Crystals of space group C2/m: computed band gap on the k-point mesh, volume per atom and formation energy

We look at 8 crystals of space group C2/m in this table. The band gap on the k-point mesh, volume per atom and formation energy were calculated with PBE+U, using VASP. A gap below 0.1 eV counts as zero. The mean atomic mass is not a calculated result. It follows from the formula.

```
crystal      gap on the k-point mesh (eV)  volume per atom (Å³)  formation energy (eV/atom)  mean atomic mass (u)
SmEu2Pt7Sb4                           0.0                  21.9                       -0.76                164.78
La4CoO7                               2.1                  15.5                       -3.41                 60.55
Ba3Nb2CoO9                            1.9                  14.1                       -3.06                 53.38
Cs2V2Ga2O7                            2.0                  22.2                       -2.08                 47.63
Cr2Ge2O7                              2.9                  11.9                       -2.14                 32.84
NaZr2CoF11                            3.5                  14.7                       -3.65                 31.56
K2Ti4Cr2O13                           0.0                  12.8                       -2.89                 27.70
Na2VMnO4                              0.9                  11.3                       -2.18                 26.98
```

Compare the volume per atom with the mean atomic mass. On the whole, a larger volume per atom comes with a higher mean atomic mass. The tendency does not always hold. For Cs2V2Ga2O7 the volume per atom is 22.2 Å³, for La4CoO7 it is 15.5 Å³. The mean atomic mass of Cs2V2Ga2O7 is 47.63 u, which is lower than the 60.55 u of La4CoO7. Of all crystals here, Cs2V2Ga2O7 has the largest volume per atom: 22.2 Å³. Na2VMnO4 has the smallest volume per atom: 11.3 Å³.